Calculations with GPAW at the LDA level furnish the density of states near the Fermi level and maximum atomic spin moment of the 10 crystals of space group P2/m collected in the following table. The calculations start from structures that had been relaxed with PBE+D3(BJ).

| crystal | DOS within 0.2 eV of the Fermi level (states/eV per atom) | max. spin moment of an atom (μB) |
|---|---|---|
| TiPtTe4 | 0.628 | 0.000 |
| VGaSe2S2 | 0.578 | 0.000 |
| VInTe4 | 0.788 | 0.000 |
| TiVSe2S2 | 0.623 | 0.001 |
| VAlSe4 | 0.477 | 0.001 |
| TiVTe4 | 0.680 | 0.947 |
| VPtS4 | 0.440 | 1.008 |
| VPtSe4 | 0.522 | 1.174 |
| HfVTe4 | 0.583 | 1.176 |
| VPtTe4 | 0.658 | 1.417 |

In the series VPtS4 1.008 μB, VPtSe4 1.174 μB, VPtTe4 1.417 μB, only one element changes, moving down a group of the periodic table, and the maximum atomic spin moment rises at each step. As far as these crystals are concerned, the maximum atomic spin moment and the density of states near the Fermi level seem to vary independently. Those crystals that contain platinum, 4 in number, average 0.900 μB in maximum atomic spin moment, whereas the rest average 0.354 μB.